We calculated the volume per atom, maximum zone-centre phonon frequency without LO shift and minimum direct gap of 10 crystals of three elements with LDA, using CP2K, and collected the results in the table.

| crystal | volume per atom (Å³) | max. phonon at Γ, no LO shift (cm⁻¹) | minimum direct gap (eV) |
|---|---|---|---|
| Al2TeSe (P6_3mc) | 27.1 | 447.2 | 1.22 |
| GaInS2 (P6_3mc) | 22.8 | 332.6 | 0.89 |
| PbTiO3 (P4mm) | 12.1 | 659.0 | 2.00 |
| Si5GeSn2 (Cmm2) | 22.8 | 461.8 | 0.24 |
| Al2SbAs (P-4m2) | 25.2 | 365.7 | 0.81 |
| SnPbTe2 (R-3m) | 31.3 | 112.8 | 0.19 |
| In4AsP3 (I-42m) | 25.5 | 335.8 | 0.27 |
| InAlN2 (R3m) | 12.6 | 728.9 | 0.98 |
| Ca6As3P (R-3m) | 30.2 | 274.3 | 0.74 |
| CaZnO2 (Cmmm) | 14.6 | 587.1 | 1.86 |

As a rule, the higher the maximum zone-centre phonon frequency without LO shift, the larger the minimum direct gap, though not without exceptions. An exception is Si5GeSn2: its maximum zone-centre phonon frequency without LO shift is higher than that of GaInS2 (461.8 cm⁻¹ against 332.6 cm⁻¹), yet its minimum direct gap is smaller (0.24 eV against 0.89 eV). Among these crystals, SnPbTe2 has the smallest minimum direct gap (0.19 eV) and PbTiO3 the largest (2.00 eV).